# Computed values of density and volume per atom for crystals of two elements

The density and volume per atom of 6 crystals of two elements were obtained from r2SCAN calculations run in the unnamed plane-wave code, and the results are tabulated here. The column of mean atomic mass was derived from the formulas alone.

| crystal | structure | density (g/cm³) | volume per atom (Å³) | mean atomic mass (u) |
|---|---|---|---|---|
| NiBi | NiAs type | 11.54 | 19.25 | 134 |
| WSi2 | P6_222 | 9.96 | 13.34 | 80 |
| GeSe | rock salt | 5.68 | 22.15 | 76 |
| InAs | zinc blende | 5.53 | 28.51 | 95 |
| ZrSi2 | Cmcm | 4.87 | 16.75 | 49 |
| SiC | Pmma | 3.12 | 10.69 | 20 |

No crystal in the table had a density above that of NiBi, which was 11.54 g/cm³, or below that of SiC, which was 3.12 g/cm³. Where the density was higher, the mean atomic mass was usually higher too.

WSi2 and InAs went against this. With a density of 9.96 g/cm³, WSi2 exceeded InAs, at 5.53 g/cm³, yet the mean atomic mass of WSi2 was 80 u and thus lower than the 95 u of InAs. The lower density of InAs came from the room its atoms took up, 28.51 Å³ per atom against 13.34 Å³ for WSi2. This outweighed their higher mass.